## Summary of density and mean nearest-neighbour distance for crystals that contain molybdenum

For 15 crystals that contain molybdenum, the density and mean nearest-neighbour distance were calculated with LDA in CP2K 2026.2. The results are given in the following table. The mean atomic mass is included for reference. It is determined by the formula, not by the calculations.

| crystal | structure | density (g/cm³) | mean nearest-neighbour distance (Å) | mean atomic mass (u) |
|---|---|---|---|---|
| ZrMoH | Amm2 | 8.209 | 1.992 | 63 |
| MoSnS4 | P-6m2 | 5.058 | 2.481 | 57 |
| Mo4Te3 | R-3m | 9.445 | 2.646 | 110 |
| Al4CuMo | I4/mmm | 4.384 | 2.550 | 45 |
| Mo4TeSe2S5 | Pm | 6.191 | 2.433 | 69 |
| Mo4Te3S5 | Pm | 6.445 | 2.469 | 77 |
| Mg2MoBrN2 | P-6m2 | 5.082 | 2.234 | 42 |
| Mo4Se3 | R-3m | 8.846 | 2.501 | 89 |
| MoSiC2 | P3m1 | 5.463 | 1.911 | 37 |
| TiMoSe4 | P-6m2 | 6.335 | 2.519 | 77 |
| Mo2TeSe3 | P-3m1 | 7.375 | 2.548 | 93 |
| ZnMoO4 | I4_1/a | 5.955 | 1.837 | 38 |
| TiMoN2 | P-6m2 | 7.511 | 2.128 | 43 |
| VMoH | Cm | 8.166 | 1.766 | 49 |
| MoSb | NiAs type | 8.755 | 2.690 | 109 |

In general, crystals with a higher density also have a higher mean atomic mass, although the relation is not strict. The tendency is not followed by TiMoN2 and Mo4TeSe2S5. Here TiMoN2 has the higher density, 7.511 g/cm³ compared with 6.191 g/cm³, while its mean atomic mass of 43 u is lower than the value of 69 u for Mo4TeSe2S5. Density is mean atomic mass over volume per atom, so Mo4TeSe2S5 can be less dense than TiMoN2 while having heavier atoms. Its volume per atom of 18.54 Å³, against 9.50 Å³ for TiMoN2, explains the difference. Another case of this kind is found in VMoH and TiMoSe4. The density of VMoH, 8.166 g/cm³, is higher than that of TiMoSe4, 6.335 g/cm³. Nevertheless, the mean atomic mass of VMoH (49 u) is lower than that of TiMoSe4 (77 u). The lower density of TiMoSe4 relative to VMoH, despite its heavier atoms, is explained by volume. Each atom of TiMoSe4 occupies 20.08 Å³, compared with 10.03 Å³ in VMoH. Of the crystals in the table, Mo4Te3 has the highest density, at 9.445 g/cm³, and Al4CuMo has the lowest, at 4.384 g/cm³.